## Mean nearest-neighbour distance and surface energy of films that contain copper

For 16 films that contain copper, the mean nearest-neighbour distance and surface energy were calculated with MACE-MPA-0 using MACE and are given below.

| crystal | crystal structure | film | mean nearest-neighbour distance (Å) | surface energy (J/m²) |
|---|---|---|---|---|
| CuAuBi(100) | P4/nmm | 6.3 Å | 2.727 | 0.61 |
| CoCu2(100) | C2/m | 6.1 Å | 2.508 | 1.80 |
| CuBr(110) | zinc blende | 10.1 Å | 2.421 | 0.05 |
| CuPd3(100) | I4/mmm | 5.7 Å | 2.708 | 1.52 |
| AlCoCu(110) | half-Heusler | 5.9 Å | 2.348 | 1.22 |
| InNiCu(11-20) | P3m1 | 6.3 Å | 2.586 | 1.03 |
| Al2CuRu(110) | Cmme | 4.3 Å | 2.525 | 1.56 |
| CuAuSn8(100) | C222 | 6.7 Å | 2.791 | 0.39 |
| AlCuSe2(110) | I-42d | 5.9 Å | 2.373 | 0.34 |
| CuAuSn2(010) | Imm2 | 5.3 Å | 2.678 | 0.75 |
| GaCuSe2(110) | I-42d | 3.9 Å | 2.359 | 0.31 |
| Co3Cu(111) | Cu3Au type | 8.2 Å | 2.445 | 1.84 |
| MgCu4P2(001) | P4_2/mnm | 5.6 Å | 2.325 | 0.79 |
| MgCu(110) | P4mm | 6.6 Å | 2.608 | 0.88 |
| GaCuSO(11-20) | P3m1 | 5.2 Å | 2.032 | 0.09 |
| CuPtSn2(11-20) | P-3m1 | 8.2 Å | 2.664 | 0.80 |

Among the crystals listed, Co3Cu(111) has the highest surface energy, at 1.84 J/m², and CuBr(110) the lowest, at 0.05 J/m². The surface energy and the mean nearest-neighbour distance vary largely independently of each other in the table. Averaged over the 3 crystals that contain cobalt, the surface energy is 1.62 J/m², compared with 0.70 J/m² for the rest of the table.